For each of 10 crystals that contain iron, the table gives the Fermi velocity, volume per atom and maximum atomic spin moment as calculated with LDA in VASP 6.6.1.

```
crystal	mean Fermi velocity (×10⁵ m/s)	volume per atom (Å³)	max. spin moment of an atom (μB)
FePt3 (Cu3Au type)	3.024	14.07	3.00
Fe3Sn (Fm-3m)	2.618	12.41	2.50
FeNiPtIr (P2/m)	3.261	12.68	2.48
FeRu (Cmmm)	3.779	12.28	2.27
FeCoNi2 (C2/m)	2.598	10.18	2.24
MnFeCoSi (F-43m)	1.527	10.32	2.22
MnFe3 (P4/mmm)	2.330	10.37	2.10
FeW3 (R-3m)	4.330	14.41	1.81
Fe2CoNi (Pmmm)	2.023	10.02	1.70
HfTa2Fe (P4/mmm)	3.540	16.14	0.55
```

Crystals with a higher Fermi velocity tend to have a larger volume per atom. A deviation: FeRu has Fermi velocity 3.779 ×10⁵ m/s and volume per atom 12.28 Å³, while FePt3 has Fermi velocity 3.024 ×10⁵ m/s and volume per atom 14.07 Å³. Although the Fermi velocity of FeRu is higher, its volume per atom is smaller.

LDA usually gives volumes slightly smaller than measured, and so densities slightly too high.